### Values of band gap and ionisation energy for films that contain phosphorus

We calculated the band gap and ionisation energy of 11 films that contain phosphorus with RPBE, using GPAW, and collected the results in this table. Before these calculations, all structures had been relaxed with PBE.

```
crystal           crystal structure                   film  band gap (eV)  ionisation energy (eV)
Al3AsP2(100)                 Pmn2_1                  3.9 Å           2.21                     5.8
Al2Ga2AsP3(010)                  Cm                  3.9 Å           2.11                     5.7
GaCuPCl(11-20)                  R3m                  3.9 Å           2.26                     5.5
Ge15P2N18(0001)                   –  8 Å, P at the surface           0.95                     5.4
Ga2PN(11-20)                   P3m1                  7.1 Å           1.13                     5.3
Al2PN(11-20)                    R3m                  6.9 Å           1.43                     5.2
Al5GaAs4P2(010)                  Cm                 18.0 Å           1.05                     5.1
AlIn2AsP2(11-20)               P3m1                  6.2 Å           0.73                     5.1
Ga3AsP2(010)                   Imm2                 17.8 Å           1.06                     5.1
Ga2AsP(110)                  Pmc2_1                 10.3 Å           1.36                     4.9
Al3Sb2P(100)                  I-4m2                 10.6 Å           0.45                     4.8
```

The band gap and the ionisation energy mostly move together, so a larger band gap usually means a higher ionisation energy. Not every pair fits. The band gap of Ga2AsP(110) is larger than that of Ge15P2N18(0001) (1.36 eV against 0.95 eV), and still the ionisation energy of Ga2AsP(110) is lower (4.9 eV against 5.4 eV). The highest ionisation energy in the table belongs to Al3AsP2(100), at 5.8 eV, and the lowest ionisation energy belongs to Al3Sb2P(100), at 4.8 eV.